### Crystals that contain aluminium: Poisson's ratio, Young's modulus and mean nearest-neighbour distance

For 8 crystals that contain aluminium, I calculated the Poisson's ratio, Young's modulus and mean nearest-neighbour distance with r2SCAN in the unnamed code. The results are in the table below.

| crystal | structure | Poisson's ratio | Young's modulus (GPa) | mean nearest-neighbour distance (Å) |
|---|---|---|---|---|
| Al6CuW | P4/mmm | 0.385 | 85.86 | 2.70 |
| Al4NiPtIrRu | Pmmm | 0.298 | 260.81 | 2.54 |
| AlGaIn2O6 | R3 | 0.288 | 240.39 | 1.97 |
| AlRu | NiAs type | 0.274 | 281.24 | 2.55 |
| Al4NiIr2Ru | Pmmm | 0.258 | 325.27 | 2.55 |
| Sc2Al4FeGe2 | I4/mmm | 0.249 | 153.37 | 2.56 |
| K2AlInTe4 | I-42m | 0.239 | 31.03 | 2.92 |
| LaAlO3 | cubic perovskite | 0.223 | 352.20 | 2.05 |

- At 2.92 Å, the mean nearest-neighbour distance of K2AlInTe4 is the largest in the table. That of AlGaIn2O6, at 1.97 Å, is the smallest.
- The mean nearest-neighbour distance and the Young's modulus tend to move in opposite directions: crystals with a larger mean nearest-neighbour distance mostly show a lower Young's modulus.
- An exception can be seen in Al4NiIr2Ru, whose mean nearest-neighbour distance (2.55 Å) is larger than that of AlGaIn2O6 (1.97 Å), while its Young's modulus (325.27 GPa) is higher than that of AlGaIn2O6 (240.39 GPa).
- Although the mean nearest-neighbour distance of Al4NiIr2Ru and that of Sc2Al4FeGe2 are almost equal, at 2.55 Å and 2.56 Å, their Young's modulus differs clearly: 325.27 GPa against 153.37 GPa.